**Results for nitrogen vacancies, defect formation energy and maximum shift of a host atom**

The table lists defect formation energy and maximum shift of a host atom for 10 nitrogen vacancies, all calculated with PBE in VASP.

```
crystal     crystal structure                                                     defect  defect formation energy (eV)  max. shift of a host atom (Å)
HfTi4N5                  I4/m        N vacancy (next to 1 Hf and 5 Ti), cell of 29 atoms                           2.7                            0.1
Fe3N                   P6_322                                N vacancy, cell of 23 atoms                           0.6                            0.0
Li2ZrN2                 P-3m1                                N vacancy, cell of 44 atoms                           3.8                            0.1
Si3Ge3N8                  P-6        N vacancy (next to 2 Ge and 1 Si), cell of 27 atoms                           2.9                            0.8
ScAl2Ga3N6                 Cm                  N vacancy (site 1 of 6), cell of 35 atoms                           4.3                            0.2
Al2Ga3P3N2                R3m                  N vacancy (1-fold site), cell of 29 atoms                           2.0                            0.5
Sc2GaInN4                Cmmm  N vacancy (next to 1 Ga, 1 In and 4 Sc), cell of 31 atoms                           2.2                            0.3
ZnSnN2                    R3m        N vacancy (next to 3 Sn and 1 Zn), cell of 27 atoms                           1.3                            0.2
Si2GeN4                    P1                 N vacancy (site 8 of 16), cell of 27 atoms                           4.2                            0.4
Al2Ga3InN6               P3m1                  N vacancy (site 1 of 6), cell of 35 atoms                           3.4                            0.1
```

Of all entries, the N vacancy in Si3Ge3N8 comes out with the largest maximum shift of a host atom (0.8 Å) and the N vacancy in Fe3N with the smallest maximum shift of a host atom (0.0 Å). For this set, defect formation energy shows no obvious dependence on maximum shift of a host atom. These are neutral defects, with energies given for exchange of atoms with the pure elements.